**Crystals of three elements compared by isotopically pure lattice thermal conductivity at 300 K and entropy at 298 K**

Here are 8 crystals of three elements with their isotopically pure lattice thermal conductivity at 300 K and entropy at 298 K. The values come from PBEsol calculations run in VASP.

| crystal | lattice thermal conductivity at 300 K, single isotopes (W/(m K)) | entropy at 298 K (J/(K·mol of atoms)) |
|---|---|---|
| B4SbP3 (P-43m) | 186.36 | 12.8 |
| Al2GaN3 (I4/mmm) | 27.50 | 13.4 |
| KScO2 (R-3m) | 9.23 | 20.5 |
| KYO2 (R-3m) | 8.35 | 23.9 |
| Ga4SbP3 (P-43m) | 28.98 | 29.6 |
| RbScS2 (R-3m) | 4.47 | 31.8 |
| LiZnSb (half-Heusler) | 5.03 | 34.9 |
| K4ZnP2 (R-3m) | 1.28 | 41.1 |

The entropy at 298 K ranges from 12.8 J/(K·mol of atoms) for B4SbP3 up to 41.1 J/(K·mol of atoms) for K4ZnP2. As a rule, a higher entropy at 298 K goes along with a lower isotopically pure lattice thermal conductivity at 300 K in this table, though it doesn't hold for every pair. A case that breaks the pattern is Ga4SbP3. Its entropy at 298 K is higher than that of KScO2 (29.6 J/(K·mol of atoms) vs. 20.5 J/(K·mol of atoms)), and still its isotopically pure lattice thermal conductivity at 300 K is higher, 28.98 W/(m K) against 9.23 W/(m K) for KScO2.